## The maximum atomic spin moment and density of states near the Fermi level of point defects in crystals that contain cobalt

This table holds calculated values, not measured ones: the maximum atomic spin moment and density of states near the Fermi level of 7 point defects in crystals that contain cobalt, obtained with r2SCAN in VASP 6.6.1. The crystal structures used here had already been relaxed with PBE.

| crystal | crystal structure | defect | max. spin moment of an atom (μB) | DOS within 0.4 eV of the Fermi level (states/eV per atom) |
|---|---|---|---|---|
| CaCo2As2 | I4/mmm | Ca vacancy, cell of 24 atoms | 0.771 | 0.55 |
| CoSi2 | fluorite | Co-on-Si antisite, cell of 24 atoms | 1.677 | 0.37 |
| Al2CoRh | P4/mmm | 25% Zn | 0.974 | 0.33 |
| Co | hcp | 6.25% Fe, −3% biaxial strain in the (0001) plane | 2.809 | 0.85 |
| CoWP | Pnma | 25% V | 1.249 | 0.57 |
| AlCo2Ni | I4/mmm | 20% Cd | 1.748 | 0.77 |
| BaCo2As2 | I4/mmm | 25% Zn | 1.524 | 0.60 |

Crystals with a larger maximum atomic spin moment mostly have a higher density of states near the Fermi level as well. Compare the Co-on-Si antisite in CoSi2 with CoWP with 25% V. Although the Co-on-Si antisite in CoSi2 has the larger maximum atomic spin moment, 1.677 μB against 1.249 μB, its density of states near the Fermi level of 0.37 states/eV per atom is lower than that of CoWP with 25% V, 0.57 states/eV per atom.